For 11 crystals of space group Cmcm, we calculated the density, formation energy and volume per atom with LDA, using the unnamed code, and collect the results in the following table. The densities here are likely slightly too high, because LDA usually gives volumes slightly smaller than measured.

```
crystal   density (g/cm³)  formation energy (eV/atom)  volume per atom (Å³)
BaBiClO2            6.728                     -2.2859                  20.4
CaCo2O4             5.838                     -1.8573                   9.0
MgCo2O4             5.970                     -1.7479                   8.2
Nb2MoN3             8.912                     -1.2140                  10.1
CaGe                4.061                     -0.7624                  23.0
BaGe                5.732                     -0.6826                  30.4
Pb3TeS2             8.151                     -0.4756                  27.6
BaGe2Sn             6.475                     -0.4597                  25.7
Sn2Te               5.910                     -0.0185                  34.2
Ge2Te               5.737                      0.0278                  26.3
Si2Te               4.154                      0.0331                  24.5
```

The formation energy is highest for Si2Te (0.0331 eV/atom) and lowest for BaBiClO2 (-2.2859 eV/atom). Looking down the table, one sees that the formation energy mostly follows the volume per atom: crystals with a larger volume per atom usually have a higher formation energy. BaGe is an exception to this trend: its volume per atom is larger than that of Si2Te (30.4 Å³ against 24.5 Å³), yet its formation energy is lower (-0.6826 eV/atom against 0.0331 eV/atom).